We computed the band gap and effective electron mass of 6 crystals that contain magnesium at the PBE level in VASP 6.6.1, and the table gathers the values. The geometries used throughout were relaxed beforehand with LDA, a different method from the one used for the properties. We include the mean atomic mass for reference. It is obtained from the formula, not computed.

| crystal | structure | mean atomic mass (u) | band gap (eV) | electron mass (mₑ) |
|---|---|---|---|---|
| MgZnF4 | Cmmm | 27.61 | 5.079 | 0.51 |
| RbMgF3 | cubic perovskite | 33.35 | 7.798 | 0.47 |
| MgZn3Pb2Se6 | P31m | 92.39 | 0.617 | 0.39 |
| MgZn3Be2Se6 | P31m | 59.36 | 2.301 | 0.16 |
| MgCd4SeS4 | I-4m2 | 68.12 | 1.352 | 0.15 |
| MgZn3Hg2Se6 | P31m | 91.29 | 0.714 | 0.08 |

The mean atomic mass and the band gap largely run against each other here: a higher mean atomic mass usually comes with a smaller band gap. RbMgF3 and MgZnF4 run against this pattern. RbMgF3 has the higher mean atomic mass (33.35 u vs. 27.61 u), and still its band gap, 7.798 eV, is larger than the 5.079 eV found for MgZnF4. RbMgF3 has the largest band gap in the table, at 7.798 eV, and MgZn3Pb2Se6 has the smallest band gap, at 0.617 eV.